Listed below are the lattice parameter a and formation energy of 9 crystals of space group Pmm2 that contain sulfur. None of the values is taken from experiment: each was calculated with PBE+D3(BJ), with VASP used for the runs.

```
crystal     a (Å)  formation energy (eV/atom)
ReMoSeS3   3.1405                     −0.6267
TiVW2S8    3.1708                     −0.9985
TaWMo2S8   3.1907                     −1.0242
TaMo3S8    3.1912                     −1.0395
TaW2MoS8   3.1919                     −1.0108
W3SnSe4S4  3.2525                     −0.4615
TaReSn2S8  3.3789                     −0.4669
NbMoSn2S8  3.4145                     −0.5207
Fe4Te3S    3.5563                     −0.1532
```

The lattice parameter a ranges from 3.1405 Å for ReMoSeS3 to 3.5563 Å for Fe4Te3S. As a rule, though not without exceptions, the formation energy is higher for those crystals whose lattice parameter a is larger. An exception to this is found in TaMo3S8 and ReMoSeS3. The lattice parameter a of TaMo3S8 is larger (3.1912 Å against 3.1405 Å), yet its formation energy is lower, at −1.0395 eV/atom compared with −0.6267 eV/atom. The table may be divided into the 4 crystals that contain tungsten and the others. The mean lattice parameter a is 3.2015 Å in the first group and 3.3363 Å in the second.